Volume per atom and formation energy for a set of crystals that contain tellurium

We report the volume per atom and formation energy of 8 crystals that contain tellurium, calculated at the PBEsol level with GPAW. We list the mean atomic mass for reference. It follows from the formula.

| crystal | structure | volume per atom (Å³) | mean atomic mass (u) | formation energy (eV/atom) |
|---|---|---|---|---|
| AuBiTe2 | P3m1 | 35.5 | 165 | 0.0644 |
| Pb3TeSe2 | Immm | 30.0 | 151 | −0.4610 |
| SnPbTe2 | P4/mmm | 32.1 | 145 | −0.3185 |
| GeBi2Te4 | I-4m2 | 32.3 | 143 | −0.0470 |
| LiHgTe | Pnma | 23.4 | 112 | −0.4485 |
| Sn2TeSeS2 | Pm | 25.6 | 85 | −0.2901 |
| Mg3TeSe2 | Cmc2_1 | 28.3 | 60 | −1.0808 |
| WTeO6 | Fm-3m | 13.5 | 51 | −1.5233 |

AuBiTe2 shows the largest volume per atom in the table, at 35.5 Å³, while WTeO6 shows the smallest, at 13.5 Å³. Crystals with a higher mean atomic mass tend to have a larger volume per atom as well. Compare Pb3TeSe2 and GeBi2Te4: the mean atomic mass is higher for Pb3TeSe2 (151 u against 143 u), while the volume per atom of Pb3TeSe2 is smaller (30.0 Å³ against 32.3 Å³).